Films with (10-10) faces that contain arsenic: surface energy and band gap

We compute the surface energy and band gap of 10 films with (10-10) faces that contain arsenic with PBEsol, using VASP, and collect the results in the table.

```
crystal,crystal structure,film,surface energy (J/m²),band gap (eV)
SrAs(10-10),P-62m,7.1 Å,0.9,0.0
K2HgAs(10-10),P6_3/mmc,4.5 Å,0.1,0.0
In3Sb2As(10-10),P-3m1,3.5 Å,0.5,0.0
Hf3As2S3(10-10),P-62m,12.3 Å,1.5,0.0
BaCu4As2(10-10),R-3m,6.0 Å,0.9,0.0
AlInAs2(10-10),P-3m1,13.3 Å,0.7,0.0
InAs(10-10),wurtzite,11.2 Å,0.5,0.6
Al6SbAs3P2(10-10),P31m,6.0 Å,0.8,0.8
In6SbAs3P2(10-10),P31m,6.4 Å,0.6,0.9
Ga5InAs6(10-10),P31m,12.1 Å,0.6,1.1
```

Of all entries, Hf3As2S3(10-10) has the highest surface energy, at 1.5 J/m², and K2HgAs(10-10) has the lowest, at 0.1 J/m². Sorting by the band gap leaves the surface energy without any clear pattern.